### Results for yttrium interstitials: defect formation energy and maximum shift of a host atom

Below are the defect formation energy and maximum shift of a host atom of 8 yttrium interstitials. None of these values is measured: each was calculated with MACE-MPA-0, using MACE.

```
crystal	crystal structure	defect	defect formation energy (eV)	max. shift of a host atom (Å)
YTiGe	P4/nmm	Y interstitial, cell of 25 atoms	4.08	0.36
Y2ScInN4	I4/mmm	Y interstitial, cell of 33 atoms	6.43	1.00
YScTa2O8	P2	Y interstitial, cell of 25 atoms	2.90	0.73
LaYO3	P2/m	Y interstitial, cell of 31 atoms	3.55	0.44
Y2ZnPt	P4/mmm	Y interstitial, cell of 33 atoms	3.46	3.45
YScN2	C2/m	Y interstitial, cell of 33 atoms	5.50	2.04
YNbO4	P2_1	Y interstitial, cell of 25 atoms	1.23	0.48
YScSiO5	C2	Y interstitial, cell of 33 atoms	2.91	1.42
```

For this set of crystals, the defect formation energy neither rises nor falls consistently with the maximum shift of a host atom. Of the crystals in the table, the Y interstitial in Y2ZnPt has the largest maximum shift of a host atom (3.45 Å) and the Y interstitial in YTiGe the smallest maximum shift of a host atom (0.36 Å). Each defect is neutral, and its energy is calculated with the pure elements as the source or sink of atoms.